## Exercise: comparing mean nearest-neighbour distance and band gap across sheets that contain tin

Here we look at 11 sheets that contain tin. Their mean nearest-neighbour distance and band gap were calculated with r2SCAN+SOC, using the unnamed plane-wave code, and are collected in the table.

```
crystal,mean nearest-neighbour distance (Å),band gap (eV)
Sn2AsPCl2,2.405,1.859
Sn2SbPCl2,2.437,1.042
Sn2PNCl2,2.228,0.963
ZrPtSnSe6,2.574,0.866
TiSn3SeS7,2.502,0.779
Sn2BiPCl2,2.452,0.542
ZrHfSnSe6,2.690,0.326
ZrSnTe4,2.923,0.000
NbSnS4,2.510,0.000
ZrSnSe4,2.696,0.000
WSn3SeS7,2.486,0.000
```

Here the mean nearest-neighbour distance and the band gap tend to move in opposite directions. Not every pair follows this. Although ZrPtSnSe6 has a larger mean nearest-neighbour distance than WSn3SeS7 (2.574 Å against 2.486 Å), its band gap is larger (0.866 eV against 0.000 eV). Likewise, ZrHfSnSe6 and NbSnS4 do not follow the tendency. For ZrHfSnSe6 we find a mean nearest-neighbour distance of 2.690 Å and a band gap of 0.326 eV, for NbSnS4 a mean nearest-neighbour distance of 2.510 Å and a band gap of 0.000 eV. So ZrHfSnSe6 has the larger mean nearest-neighbour distance, while its band gap is larger. The 4 crystals that contain chlorine have a mean band gap of 1.101 eV. The others have a mean of 0.282 eV.